**Density of states near the Fermi level and formation energy of crystals of space group P-62m from calculation**

Using PBE in Quantum ESPRESSO, we calculated the density of states near the Fermi level and formation energy of 16 crystals of space group P-62m, which the table below summarizes.

```
crystal      DOS within 0.2 eV of the Fermi level (states/eV per atom)  formation energy (eV/atom)
TaN                                                                0.1                       -1.18
Hf3P2S3                                                            0.1                       -1.14
Hf3As2S3                                                           0.2                       -1.10
HfGaRh                                                             0.6                       -0.81
Ti3Co3Si2Ge                                                        0.8                       -0.71
NiPdSi                                                             0.2                       -0.61
Pd6SiGe2                                                           0.3                       -0.60
RuMoP                                                              1.0                       -0.50
CoMoSi                                                             1.1                       -0.41
LaZnNi                                                             0.7                       -0.38
TaPdGe                                                             0.8                       -0.32
ZrRuC                                                              0.5                       -0.32
LaNiAg                                                             0.6                       -0.28
Zr6Ga2Ag                                                           1.1                       -0.27
NiPdAs                                                             0.6                       -0.15
CoRu2                                                              1.2                        0.12
```

The formation energy is highest for CoRu2 (0.12 eV/atom) and lowest for TaN (-1.18 eV/atom). A higher formation energy is, in most cases, accompanied by a higher density of states near the Fermi level. Compared with CoMoSi, NiPdAs has a higher formation energy (-0.15 eV/atom against -0.41 eV/atom) but a lower density of states near the Fermi level (0.6 states/eV per atom against 1.1 states/eV per atom), contrary to the trend. For the 3 crystals that contain hafnium, the mean formation energy is -1.02 eV/atom. The remaining crystals average -0.43 eV/atom.